Computed minimum direct gaps of crystals of space group Cm

For 12 crystals of space group Cm, I calculated the minimum direct gaps with PBE in Quantum ESPRESSO, and the results are in the table below. Keep in mind that the mean atomic mass comes from the formula, not from the calculations.

| crystal | minimum direct gap (eV) | mean atomic mass (u) |
|---|---|---|
| Mg2CdO3 | 1.4 | 35 |
| Na4SiGeO6 | 3.5 | 24 |
| CsCuH4SO5 | 2.6 | 26 |
| HfGeSn2N4 | 1.7 | 68 |
| TaNbAg2O6 | 2.0 | 59 |
| Ge2Bi2Te5 | 0.4 | 133 |
| Zn3TeSeS | 1.0 | 72 |
| Sc2Ga3BN6 | 2.1 | 33 |
| Cd2TeS | 0.4 | 96 |
| BiSb3Te4S2 | 0.4 | 115 |
| Y2Al3GaN6 | 2.3 | 34 |
| SiGe2SnS5 | 1.1 | 50 |

On the whole, the minimum direct gap falls as the mean atomic mass rises in this table. HfGeSn2N4 doesn't follow this. Its mean atomic mass is higher than that of SiGe2SnS5 (68 u against 50 u), yet its minimum direct gap, 1.7 eV, is larger than the 1.1 eV of SiGe2SnS5. The 4 crystals that contain tellurium have a mean minimum direct gap of 0.6 eV, and the others one of 2.1 eV.